Using GPAW with r2SCAN, we calculated the formation energies for 14 crystals that contain tungsten. The table shows what came out. We list the mean atomic mass for reference. It is worked out from the formula, not from the calculations.

```
crystal    structure  mean atomic mass (u)  formation energy (eV/atom)
HfWSiGeO8        P-1                 49.25                     −2.4864
W2MoO9          Cmmm                 50.64                     −2.1683
WSnO5             Pm                 54.65                     −1.9538
HfWN            P31m                125.45                     −0.8340
Ti3WSi4         Pmm2                 54.97                     −0.3590
Ta2W4C5N          Cm                 97.61                     −0.3547
VW2Si4Ge2       C2/m                 75.14                     −0.2028
Ta3Al2W3         R32                143.54                     −0.1385
VW3             Cmmm                150.62                     −0.0568
TaPt2W5        P-4m2                186.29                     −0.0372
AlW2C       P6_3/mmc                101.67                     −0.0024
PtW3           Pm-3n                186.65                      0.0470
RuW             Amm2                142.45                      0.0887
AuW3           Fm-3m                187.12                      0.6062
```

The mean atomic mass and the formation energy mostly rise together here. Not every pair fits. HfWN has a mean atomic mass of 125.45 u and VW2Si4Ge2 one of 75.14 u, so the mean atomic mass of HfWN is higher, but the formation energy of HfWN is lower: −0.8340 eV/atom, compared with −0.2028 eV/atom for VW2Si4Ge2. The 3 crystals that contain oxygen have a mean formation energy of −2.2028 eV/atom, the others one of −0.1130 eV/atom.